Table of shear modulus, mean nearest-neighbour distance, Debye temperature and minimum direct gap: crystals of space group Imm2

The table below lists the shear modulus, mean nearest-neighbour distance, Debye temperature and minimum direct gap of 11 crystals of space group Imm2. I calculated all values with r2SCAN in the unnamed code.

```
crystal    shear modulus (GPa)  mean nearest-neighbour distance (Å)  elastic Debye temperature (K)  minimum direct gap (eV)
ZnHg2TeS2                 18.6                               2.4652                          184.7                    0.184
In5AsP3N                  34.6                               2.4669                          296.1                    0.200
In3As2P                   30.6                               2.5890                          264.8                    0.368
Ga5AsP3N                  59.9                               2.2715                          443.2                    0.873
Cd3SeS2                   16.4                               2.5619                          203.8                    1.305
Al5AsP3N                  55.9                               2.2601                          554.5                    1.586
Ga3AsP2                   54.4                               2.3731                          412.9                    1.841
Al3As2P                   47.1                               2.4031                          446.8                    1.951
ScGa2N3                   68.7                               1.9718                          531.3                    3.057
Mg3SeS2                   20.0                               2.4706                          328.1                    3.630
LuYAl2O6                 109.8                               1.9486                          615.3                    5.134
```

I find the highest Debye temperature for LuYAl2O6 (615.3 K) and the lowest for ZnHg2TeS2 (184.7 K). Crystals with a higher Debye temperature mostly have a higher shear modulus as well. One counterexample is Cd3SeS2 compared with ZnHg2TeS2. Its Debye temperature is higher (203.8 K versus 184.7 K), while its shear modulus is lower (16.4 GPa versus 18.6 GPa). Down the group, the Debye temperature drops at every step: Al5AsP3N 554.5 K, Ga5AsP3N 443.2 K, In5AsP3N 296.1 K. Of the crystals in the table, 3 contain sulfur. Their mean Debye temperature is 238.9 K, against 445.6 K for the remaining ones.